The table lists outward shift of the neighbours and maximum shift of a host atom for 11 sulfur vacancies, calculated with SevenNet-0+D3(BJ) in SevenNet 0.13.0.

```
crystal	crystal structure	defect	mean outward shift of neighbours (Å)	max. shift of a host atom (Å)
ReTeS	F-43m	S vacancy, cell of 23 atoms	-0.04	0.123
MoSeS	P-6m2	S vacancy, cell of 23 atoms	-0.07	0.114
W3MoSe5S3	P3m1	S vacancy (site 2 of 3), cell of 35 atoms	-0.09	0.142
In2SeS	P-3m1	S vacancy, −1.5% biaxial strain in the (0001) plane, cell of 31 atoms	-0.16	0.157
GeSnSe3S	P3m1	S vacancy, cell of 23 atoms	-0.04	1.190
Ga2NiS4	–	S vacancy (4-fold site), sheet, cell of 27 atoms	-0.31	1.288
Cd3SeS2	P3m1	S vacancy (site 4 of 4), cell of 35 atoms	-0.17	0.676
Mo4Te2SeS5	P3m1	S vacancy (site 4 of 5), cell of 35 atoms	-0.04	0.069
WMoTeS3	P3m1	S vacancy (site 5 of 6), cell of 35 atoms	-0.01	0.067
W4Se3S5	Pm	S vacancy (site 2 of 5), cell of 23 atoms	-0.08	0.119
Ga3InSe3S	P3m1	S vacancy, +2% biaxial strain in the (0001) plane, cell of 31 atoms	-0.05	0.080
```

The largest outward shift of the neighbours in the table belongs to the S vacancy in WMoTeS3, at −0.01 Å. At the other end is the S vacancy in Ga2NiS4, with −0.31 Å. There is a tendency for the maximum shift of a host atom to be smaller in crystals whose outward shift of the neighbours is larger.

An exception appears with the S vacancy in GeSnSe3S (outward shift of the neighbours −0.04 Å, maximum shift of a host atom 1.190 Å) and the S vacancy in W4Se3S5 (outward shift of the neighbours −0.08 Å, maximum shift of a host atom 0.119 Å): the crystal with the larger outward shift of the neighbours, the S vacancy in GeSnSe3S, has the larger maximum shift of a host atom. For the 3 crystals that contain tellurium, the mean outward shift of the neighbours is −0.03 Å. For all other crystals it is −0.12 Å.